### Surface energy and mean nearest-neighbour distance for a set of films with (001) faces

For 6 films with (001) faces, we calculated the surface energy and mean nearest-neighbour distance with rigid-ion Morse, using LAMMPS. The results are collected in the table.

| crystal | crystal structure | film | surface energy (J/m²) | mean nearest-neighbour distance (Å) |
|---|---|---|---|---|
| BaO(001) | rock salt | 5.5 Å | 0.58 | 2.75 |
| ZrTiO4(001) | C2/m | 13.0 Å | 1.06 | 1.92 |
| SnO2(001) | Fd-3m | 4.5 Å | 1.29 | 1.99 |
| MgZn2O3(001) | Immm | 18.0 Å | 1.98 | 2.06 |
| MgSn2O5(001) | Cmcm | 15.3 Å | 2.00 | 1.97 |
| MgZr2O5(001) | Cmcm | 5.2 Å | 2.56 | 2.00 |

Of all crystals in the table, MgZr2O5(001) has the highest surface energy (2.56 J/m²), and BaO(001) has the lowest surface energy (0.58 J/m²). If you sort the crystals by surface energy, the mean nearest-neighbour distance column shows no clear pattern.